## Table of minimum direct gap, mean nearest-neighbour distance and ionisation energy for films that contain tin

Below, the minimum direct gap, mean nearest-neighbour distance and ionisation energy are listed for 13 films that contain tin. These values were obtained from calculations with r2SCAN in VASP 6.6.1.

```
crystal          crystal structure    film  minimum direct gap (eV)  mean nearest-neighbour distance (Å)  ionisation energy (eV)
Ge3Sn2C(11-20)                P3m1   3.9 Å                    0.718                                 2.23                   4.717
Sn3TeSe2(11-20)              P-3m1   8.7 Å                    0.977                                 2.80                   4.694
KSnAs(10-10)                P6_3mc   3.6 Å                    0.979                                 2.80                   4.362
CdSnAs2(110)                 I-42d   8.6 Å                    1.003                                 2.60                   5.174
SnPb2Te2Se(100)               Imm2   4.4 Å                    1.143                                 2.88                   4.541
Mg2Sn(111)            antifluorite  11.8 Å                    1.406                                 2.88                   3.460
GeSnSe2(110)                Cmc2_1   4.2 Å                    1.464                                 2.60                   5.580
GeSnO4(010)                   Cmmm  10.0 Å                    1.547                                 1.93                   7.460
HfSnS4(110)                   Imma   5.1 Å                    1.645                                 2.39                   6.246
SnSiO4(010)                   Cmmm  12.9 Å                    2.263                                 1.84                   7.562
SnO2(100)                   rutile   4.8 Å                    2.457                                 2.01                   8.388
Rb2SnCl6(111)                Fm-3m  17.5 Å                    3.184                                 2.69                   7.207
Sr2HfSnO6(100)                I4/m  11.4 Å                    3.267                                 2.12                   6.319
```

A tendency can be seen for the ionisation energy to be lower where the mean nearest-neighbour distance is larger. An exception is seen with Rb2SnCl6(111) and Ge3Sn2C(11-20): Rb2SnCl6(111) has the larger mean nearest-neighbour distance (2.69 Å against 2.23 Å), yet its ionisation energy (7.207 eV) is higher than that of Ge3Sn2C(11-20) (4.717 eV).